This entry gives density and elastic constant C44 for 7 crystals of three elements. The values come from PBEsol calculations in GPAW.

| crystal | density (g/cm³) | C44 (GPa) |
|---|---|---|
| TiNbRu2 (P4/mmm) | 9.65 | 92.76 |
| K3Cu3Sb2 (R-3m) | 4.24 | 14.76 |
| In4AsP3 (I-42m) | 5.02 | 41.75 |
| MnIrSb (half-Heusler) | 11.21 | 51.14 |
| ZrMoN2 (P4/mmm) | 8.30 | 91.71 |
| CrAgS2 (P-3m1) | 5.65 | 5.58 |
| HfWC (P3m1) | 15.00 | 105.71 |

The elastic constant C44 follows the density in most cases. A higher density tends to mean a higher elastic constant C44. MnIrSb goes against this: its density is higher than that of TiNbRu2 (11.21 g/cm³ against 9.65 g/cm³), yet its elastic constant C44 is lower (51.14 GPa against 92.76 GPa). The highest elastic constant C44 is that of HfWC, at 105.71 GPa. The lowest elastic constant C44 is that of CrAgS2, at 5.58 GPa.